Calculations with MACE-MPA-0 in MACE gave maximum zone-centre phonon frequency without LO shift and formation energy for 11 crystals that contain zirconium. The results are listed below.

<table>
<tr><th>crystal</th><th>max. phonon at Γ, no LO shift (cm⁻¹)</th><th>formation energy (eV/atom)</th></tr>
<tr><td>Ba4Zr2HfSnO12 (P4/mmm)</td><td>757</td><td>-3.162</td></tr>
<tr><td>LuZrNO2 (Pmma)</td><td>930</td><td>-2.367</td></tr>
<tr><td>ZrSn2Pb3O9 (P-3m1)</td><td>763</td><td>-1.861</td></tr>
<tr><td>ZrHf3CN3 (I4mm)</td><td>580</td><td>-1.654</td></tr>
<tr><td>Ba2ZrSnS6 (P4/mmm)</td><td>338</td><td>-1.361</td></tr>
<tr><td>Ba2ZrHfN4 (P4mm)</td><td>683</td><td>-1.356</td></tr>
<tr><td>MgZr2As3Cl (P4/mmm)</td><td>226</td><td>-0.927</td></tr>
<tr><td>Zr2HfSnSe8 (I-4)</td><td>202</td><td>-0.900</td></tr>
<tr><td>ZrHfSiGeS8 (I-4)</td><td>390</td><td>-0.858</td></tr>
<tr><td>ZrSi2 (Fddd)</td><td>282</td><td>-0.526</td></tr>
<tr><td>ZrRu2Mo (P4/mmm)</td><td>175</td><td>-0.123</td></tr>
</table>

ZrRu2Mo has the highest formation energy in the table, -0.123 eV/atom. The lowest formation energy belongs to Ba4Zr2HfSnO12, with -3.162 eV/atom. Where the formation energy is higher, the maximum zone-centre phonon frequency without LO shift is mostly lower.

ZrHfSiGeS8 and MgZr2As3Cl break the trend. The formation energy is higher for ZrHfSiGeS8 (-0.858 eV/atom) than for MgZr2As3Cl (-0.927 eV/atom). The maximum zone-centre phonon frequency without LO shift is higher for ZrHfSiGeS8 (390 cm⁻¹) than for MgZr2As3Cl (226 cm⁻¹). Ba2ZrSnS6 and Ba2ZrHfN4 almost match in formation energy (-1.361 eV/atom, -1.356 eV/atom). In maximum zone-centre phonon frequency without LO shift they differ clearly (338 cm⁻¹, 683 cm⁻¹).